In this exercise we look at 17 crystals that contain arsenic. For each one, the density and mean nearest-neighbour distance were calculated with MACE-MPA-0, using MACE.

| crystal | density (g/cm³) | mean nearest-neighbour distance (Å) |
|---|---|---|
| Al4SbAsP2 (P-42m) | 3.274 | 2.44 |
| LaAl2AsO6 (R32) | 5.632 | 1.99 |
| Al3Ga2As4P (Imm2) | 3.987 | 2.45 |
| Nb4AsP3 (Cm) | 7.002 | 2.53 |
| B3Sb2As (I-4m2) | 5.734 | 2.20 |
| Sr3As4 (Fdd2) | 4.635 | 2.79 |
| AlGaIn2As2P2 (P1) | 4.459 | 2.46 |
| AlGaIn2AsP3 (Cm) | 4.228 | 2.46 |
| ScAs (NiAs type) | 4.627 | 2.78 |
| Ga7As6P (R3m) | 4.948 | 2.46 |
| Li2Zn2AsP (P-4m2) | 4.122 | 2.52 |
| Al6Sb2As3P (P3m1) | 4.665 | 2.64 |
| Al4InSbAs4 (Imm2) | 4.164 | 2.52 |
| Ga3AlAs4 (P-43m) | 4.713 | 2.48 |
| Ta2SbAsO8 (P1) | 6.898 | 1.92 |
| Al5As3P2 (I-4m2) | 3.148 | 2.42 |
| GaBAs2 (F-43m) | 5.098 | 2.24 |

Reading down the density column, Nb4AsP3 has the highest value at 7.002 g/cm³, and Al5As3P2 has the lowest at 3.148 g/cm³. Plotting density against mean nearest-neighbour distance for this table would show a scatter without a clear trend. Nb4AsP3 and Al4InSbAs4 are close in mean nearest-neighbour distance (2.53 Å and 2.52 Å) and still differ clearly in density (7.002 g/cm³ and 4.164 g/cm³).